## Results for crystals of two elements: density of states near the Fermi level and Fermi velocity

Calculations with WC in FLEUR gave the density of states near the Fermi level and Fermi velocity of 12 crystals of two elements. These values are collected in the table. The structures used here come from an earlier relaxation with PBE. The mean atomic mass comes from the formula alone. No calculation is needed for it.

| crystal | structure | mean atomic mass (u) | DOS within 0.2 eV of the Fermi level (states/eV per atom) | mean Fermi velocity (×10⁵ m/s) |
|---|---|---|---|---|
| DyZn | CsCl type | 113.9 | 8.08 | 0.465 |
| NbRu | CsCl type | 97.0 | 1.59 | 3.080 |
| LiAl | Fd-3m | 17.0 | 0.18 | 5.539 |
| Mg2Co | CdI2 type | 35.8 | 0.75 | 3.344 |
| AlSb | I4_1/amd | 74.4 | 0.53 | 10.304 |
| GePb | zinc blende | 139.9 | 0.20 | 8.138 |
| ZnAg | CsCl type | 86.6 | 0.25 | 13.996 |
| PrP | rock salt | 85.9 | 6.05 | 0.359 |
| TiRu | CsCl type | 74.5 | 0.27 | 6.329 |
| LuGa3 | Cu3Au type | 96.0 | 0.38 | 8.031 |
| FePd | CsCl type | 81.1 | 1.47 | 2.782 |
| TiAl | CsCl type | 37.4 | 1.21 | 2.573 |

Crystals with a higher Fermi velocity mostly have a lower density of states near the Fermi level. AlSb and LiAl break the tendency. With 10.304 ×10⁵ m/s, the Fermi velocity of AlSb is higher than the 5.539 ×10⁵ m/s of LiAl. Its density of states near the Fermi level, 0.53 states/eV per atom, is higher than the 0.18 states/eV per atom of LiAl. For ZnAg, the Fermi velocity is 13.996 ×10⁵ m/s. No other crystal here reaches that. At the other end stands PrP, with 0.359 ×10⁵ m/s.